**Results for crystals that contain sulfur: calculated band gaps**

The table below lists the band gaps of 10 crystals that contain sulfur, calculated with PBEsol+D3(BJ) in VASP. Unlike the other columns, the mean atomic mass is not a result of the calculations but is obtained from the formula of each crystal.

| crystal | structure | mean atomic mass (u) | band gap (eV) |
|---|---|---|---|
| Li2S | antifluorite | 15 | 3.15 |
| Na2S | antifluorite | 26 | 2.61 |
| ZnS | wurtzite | 49 | 2.29 |
| ZnS | P6_3mc | 49 | 2.21 |
| MoS2 | R3m | 53 | 0.57 |
| MoS2 | R-3m | 53 | 0.00 |
| MoS2 | P-6m2 | 53 | 0.76 |
| Cu2ZnSnS4 | I-42m | 55 | 0.10 |
| ZrS | rock salt | 62 | 0.00 |
| PbS | R3m | 120 | 0.21 |

On the whole, a higher mean atomic mass is accompanied by a smaller band gap. One departure from the trend concerns PbS and MoS2 (R-3m). With 120 u against 53 u, PbS has the higher mean atomic mass, but its band gap (0.21 eV) is larger than that of MoS2 (R-3m) (0.00 eV). Taking separately the 3 crystals that contain molybdenum, one finds a mean band gap of 0.44 eV for them and of 1.51 eV for the rest.